Ionisation energy and band gap of films with (11-20) faces

For each of 13 films with (11-20) faces, the table shows the ionisation energy and band gap. These are calculated values (PBEsol, Quantum ESPRESSO 7.5).

```
crystal	crystal structure	film	ionisation energy (eV)	band gap (eV)
SrClF(11-20)	P6_3/mmc	6.2 Å	6.20	4.8
Al2CS(11-20)	P3m1	3.4 Å	5.33	1.8
Al2Ga3P5(11-20)	R3m	3.9 Å	5.76	1.9
Ga3As2N(11-20)	P3m1	3.7 Å	5.55	2.1
MgTe(11-20)	–	9 Å, Te at the surface	5.94	2.7
MgZn2CdS4(11-20)	P3m1	7.8 Å	6.27	2.5
Ga2AsP(11-20)	P3m1	3.9 Å	5.66	1.8
GeSnSeS(11-20)	R3m	8.0 Å	4.71	0.7
HgSnN2(11-20)	R3m	3.6 Å	5.40	0.8
RbBa2PCl2(11-20)	P-6m2	4.5 Å	3.06	1.2
ZnCdSeS(11-20)	P3m1	4.0 Å	6.10	2.5
Al2Ga2InP5(11-20)	R3m	3.9 Å	5.75	1.9
Si3SnC4(11-20)	P3m1	6.4 Å	5.32	0.8
```

The highest ionisation energy belongs to MgZn2CdS4(11-20) (6.27 eV), the lowest ionisation energy to RbBa2PCl2(11-20) (3.06 eV). The band gap mostly goes up with the ionisation energy. Al2Ga3P5(11-20) and Ga3As2N(11-20) go against this. Al2Ga3P5(11-20) has the higher ionisation energy (5.76 eV against 5.55 eV), yet its band gap is smaller (1.9 eV against 2.1 eV). SrClF(11-20) and ZnCdSeS(11-20) have nearly the same ionisation energy (6.20 eV and 6.10 eV) but clearly different band gap (4.8 eV and 2.5 eV).